Calculated elastic constant C12, basal-plane Drude plasma energy and maximum zone-centre phonon frequency without LO shift of crystals of two elements

This page collects calculated elastic constant C12, basal-plane Drude plasma energy and maximum zone-centre phonon frequency without LO shift for 6 crystals of two elements. The calculations used PBEsol as implemented in VASP.

| crystal | structure | C12 (GPa) | basal-plane Drude plasma energy (eV) | max. phonon at Γ, no LO shift (cm⁻¹) |
|---|---|---|---|---|
| BaMg4 | I4/mmm | 27 | 5.19 | 230.7 |
| Ta2C | CdI2 type | 170 | 3.46 | 666.4 |
| Na2Tl | P6/mmm | 12 | 3.95 | 162.6 |
| NiAg | P4/mmm | 101 | 5.83 | 242.3 |
| TiCd | P4/nmm | 36 | 4.54 | 276.1 |
| FePt | P4/mmm | 89 | 6.86 | 239.0 |

Ta2C has the highest maximum zone-centre phonon frequency without LO shift, at 666.4 cm⁻¹. Na2Tl has the lowest, at 162.6 cm⁻¹. Crystals with a higher maximum zone-centre phonon frequency without LO shift mostly have a higher elastic constant C12 as well. TiCd and NiAg break the pattern. TiCd has the higher maximum zone-centre phonon frequency without LO shift, 276.1 cm⁻¹ to 242.3 cm⁻¹, but its elastic constant C12 is lower, 36 GPa to 101 GPa.